Electron affinity and minimum direct gap across films with (110) faces

The numbers below are calculated, not measured: electron affinity and minimum direct gap for 10 films with (110) faces, obtained with r2SCAN in VASP 6.6.1. Before these calculations, the structures had been relaxed with a different method, PBEsol.

```
crystal	crystal structure	film	electron affinity (eV)	minimum direct gap (eV)
Li3Al3H2F10(110)	–	9 Å, H at the surface	1.6	6.58
TiSnS4(110)	Imma	12.5 Å	5.5	0.83
SiC(110)	zinc blende	12.3 Å, H-capped	3.1	2.19
SnC(110)	zinc blende	5.3 Å, H-capped	2.3	2.84
Si(110)	Ia-3	9.3 Å, H-capped	4.0	0.59
AlAs(110)	zinc blende	6.0 Å	5.1	0.80
KCl(110)	–	9 Å, K at the surface	0.9	5.22
CdO(110)	zinc blende	3.6 Å	4.6	1.27
LiAsSe2(110)	C2/m	16.3 Å	4.8	0.31
MgCdSe2(110)	I-42d	4.2 Å	3.4	2.91
```

Looking down the columns, crystals with a larger electron affinity usually show a smaller minimum direct gap. TiSnS4(110) and Si(110) go against the trend. The electron affinity is larger for TiSnS4(110) (5.5 eV versus 4.0 eV), but the minimum direct gap of TiSnS4(110) (0.83 eV) is larger than that of Si(110) (0.59 eV). If you sort by electron affinity, TiSnS4(110) comes out on top with 5.5 eV and KCl(110) at the bottom with 0.9 eV.